Calculations with RPBE in VASP 6.6.1 gave the band gap and net spin moment per atom of the 7 crystals that contain rubidium in this table. The structures had been relaxed beforehand with a different method, PBEsol. The mean atomic mass follows directly from the formula and is not a calculated value.

| crystal | structure | band gap (eV) | net moment per atom (μB) | mean atomic mass (u) |
|---|---|---|---|---|
| RbMnF3 | cubic perovskite | 3.102 | 0.00 | 39.5 |
| RbFeF3 | cubic perovskite | 0.000 | 0.00 | 39.7 |
| Rb2KVF6 | Fm-3m | 0.000 | 0.20 | 37.5 |
| Rb3CrF6 | I4/mmm | 2.229 | 0.30 | 42.2 |
| RbCoF3 | cubic perovskite | 0.000 | 0.00 | 40.3 |
| RbVF3 | cubic perovskite | 1.861 | 0.00 | 38.7 |
| Rb3MnF6 | I4/mmm | 1.090 | 0.40 | 42.5 |

Sorting by mean atomic mass does not sort the crystals by band gap in any clear way.